For each of 11 crystals of space group P4/nmm, the electron–phonon coupling constant, c-axis phonon-limited resistivity at 300 K, basal-plane Drude plasma energy and density were calculated with PBEsol, using the unnamed plane-wave code, and are entered in the table.

```
crystal  electron–phonon coupling λ  c-axis phonon-limited resistivity at 300 K (μΩ cm)  basal-plane Drude plasma energy (eV)  density (g/cm³)
Cu2Sn                          0.33                                                 6.9                                 8.381             8.83
RhRu                           0.54                                                 9.6                                 9.424            12.62
TaSiGe                         0.27                                                13.3                                 5.907            10.30
PdRu                           0.47                                                16.4                                 7.998            12.35
Nb2Pd                          0.53                                                30.8                                 5.273             9.75
LaRuSi                         0.44                                                35.6                                 3.334             7.14
TiTaN                          0.40                                                53.0                                 4.275            10.82
ZrTiN                          0.96                                                53.7                                 4.808             6.25
NiIrGe                         0.77                                                62.5                                 3.430            13.74
ZrGeSb                         0.31                                                63.1                                 5.105             7.69
ScHfSb                         0.39                                               106.6                                 4.049             8.63
```

The highest c-axis phonon-limited resistivity at 300 K in the table is that of ScHfSb (106.6 μΩ cm), the lowest that of Cu2Sn (6.9 μΩ cm). There is a general tendency here for a higher c-axis phonon-limited resistivity at 300 K to go with a lower basal-plane Drude plasma energy. Against the trend, ZrGeSb has a basal-plane Drude plasma energy of 5.105 eV, higher than the 3.334 eV of LaRuSi, even though its c-axis phonon-limited resistivity at 300 K of 63.1 μΩ cm is higher than the 35.6 μΩ cm of LaRuSi. Averaged over the 3 crystals that contain ruthenium, the c-axis phonon-limited resistivity at 300 K is 20.5 μΩ cm. The remaining crystals average 48.7 μΩ cm.